The following data cover 13 crystals of two elements. For each crystal they give the density, Debye temperature, mean nearest-neighbour distance and Poisson's ratio, calculated with r2SCAN in the unnamed plane-wave code.

| crystal | structure | density (g/cm³) | elastic Debye temperature (K) | mean nearest-neighbour distance (Å) | Poisson's ratio |
|---|---|---|---|---|---|
| HfBe5 | P6/mmm | 6.1 | 696.7 | 2.23 | 0.133 |
| LiAl | Fd-3m | 1.8 | 625.9 | 2.75 | 0.181 |
| Si5Ge | C2/m | 2.9 | 579.5 | 2.36 | 0.210 |
| Si5Sn | P3m1 | 3.2 | 492.7 | 2.39 | 0.220 |
| YSb | rock salt | 5.9 | 279.8 | 3.10 | 0.238 |
| AlRu | CsCl type | 8.0 | 538.6 | 2.58 | 0.273 |
| CaAg | CsCl type | 4.9 | 210.2 | 3.18 | 0.316 |
| LiPt5 | P6/mmm | 15.5 | 277.8 | 2.71 | 0.321 |
| ScRu | CsCl type | 7.4 | 363.8 | 2.77 | 0.333 |
| CaPd | CsCl type | 5.7 | 235.7 | 3.03 | 0.341 |
| NiGe2 | fluorite | 7.4 | 298.6 | 2.46 | 0.366 |
| V2Co | I4/mcm | 7.2 | 436.0 | 2.40 | 0.366 |
| ZrTa | Cmmm | 11.3 | 210.7 | 2.94 | 0.389 |

Crystals with a higher Debye temperature tend to have a lower Poisson's ratio. One exception concerns NiGe2 and CaAg. Of the two, NiGe2 has the higher Debye temperature, at 298.6 K compared with 210.2 K. Its Poisson's ratio of 0.366 is nevertheless higher than the 0.316 found for CaAg.